## Calculated band gap and effective hole mass for crystals that contain silicon

The table lists the band gap and effective hole mass of 7 crystals that contain silicon, calculated with LDA in SIESTA 5.4.2. Structural relaxation preceded the calculations and was done with r2SCAN. The mean atomic mass is not a calculated result. It follows directly from the chemical formula.

| crystal | structure | band gap (eV) | mean atomic mass (u) | hole mass (mₑ) |
|---|---|---|---|---|
| SnSiO4 | C222_1 | 2.9 | 35.13 | 3.345 |
| SrHfSi3O9 | P-6c2 | 4.7 | 35.31 | 2.658 |
| SiO2 | rutile | 5.5 | 20.03 | 1.264 |
| Zn2SiO4 | Pbam | 2.6 | 31.83 | 1.139 |
| HfSi3PbO9 | P-6c2 | 3.6 | 43.85 | 1.136 |
| Si2PN3 | P2_1 | 2.0 | 21.53 | 0.743 |
| MgCdSi2As2P2 | P-4 | 1.4 | 50.58 | 0.270 |

No crystal in the table exceeds the effective hole mass of SnSiO4, which is 3.345 mₑ, and none falls below that of MgCdSi2As2P2, which is 0.270 mₑ. There is a general tendency for the effective hole mass to be larger where the band gap is larger. Compare SiO2 (band gap 5.5 eV, effective hole mass 1.264 mₑ) with SnSiO4 (band gap 2.9 eV, effective hole mass 3.345 mₑ). The band gap is larger for SiO2, but the effective hole mass is smaller, contrary to the tendency.